For 9 crystals of space group P6/mmm, the elastic constant C12, Young's modulus, Debye temperature and mean nearest-neighbour distance were calculated with PET-OMat-S using UPET. The results are tabulated below.

| crystal | C12 (GPa) | Young's modulus (GPa) | elastic Debye temperature (K) | mean nearest-neighbour distance (Å) |
|---|---|---|---|---|
| TiFe6Si6 | 156.9 | 231 | 568 | 2.399 |
| YMn2Al3 | 58.7 | 136 | 444 | 2.647 |
| LaPd2Ge3 | 85.2 | 55 | 194 | 2.784 |
| LaCu3Sn2 | 59.5 | 71 | 226 | 2.782 |
| LaRh5 | 122.2 | 159 | 309 | 2.721 |
| ZrFe6Si6 | 152.8 | 235 | 553 | 2.412 |
| HfFe6Si6 | 161.6 | 225 | 505 | 2.408 |
| CaMnCo10 | 93.4 | 139 | 382 | 2.465 |
| ZrB2 | 38.1 | 504 | 910 | 2.071 |

- The Young's modulus mostly rose with the Debye temperature across the table.
- An exception appeared between YMn2Al3 and LaRh5. The Debye temperature was 444 K for YMn2Al3 and 309 K for LaRh5, but the Young's modulus was 136 GPa and 159 GPa, so the Young's modulus of YMn2Al3 was lower.
- Replacing one element by the next in its group did not shift the Young's modulus the same way each time, as TiFe6Si6 231 GPa, ZrFe6Si6 235 GPa, HfFe6Si6 225 GPa showed.